**Computed mean nearest-neighbour distance, band gap and density for a set of crystals that contain selenium**

Using Quantum ESPRESSO with vdW-DF-cx, I calculated the mean nearest-neighbour distance, band gap and density of 7 crystals that contain selenium, and these are the values. The mean atomic mass requires no calculation beyond the formula itself.

\begin{tabular}{lrrrr}
\hline
crystal & mean nearest-neighbour distance (Å) & mean atomic mass (u) & band gap (eV) & density (g/cm³) \\
\hline
HgSe (zinc blende) & 2.670 & 140 & 0.00 & 7.92 \\
GaInTl2Se4 (I-42m) & 2.695 & 114 & 0.44 & 7.17 \\
WSeS (R3m) & 2.452 & 98 & 0.90 & 8.66 \\
Cs2GaInSe4 (I-42m) & 2.739 & 96 & 1.84 & 5.12 \\
In2SeS (R3m) & 2.591 & 85 & 0.56 & 5.15 \\
CuBSe2 (I-42d) & 2.154 & 58 & 1.40 & 5.78 \\
Al2SeS (R3m) & 2.388 & 41 & 1.29 & 2.96 \\
\hline
\end{tabular}

Cs2GaInSe4 has the largest band gap in the table (1.84 eV), and HgSe has the smallest band gap (0.00 eV). The mean atomic mass and the band gap tend to run against each other: a higher mean atomic mass mostly comes with a smaller band gap. An exception to this tendency: Cs2GaInSe4 has a mean atomic mass of 96 u, above the 41 u of Al2SeS, but its band gap (1.84 eV) is larger than that of Al2SeS (1.29 eV).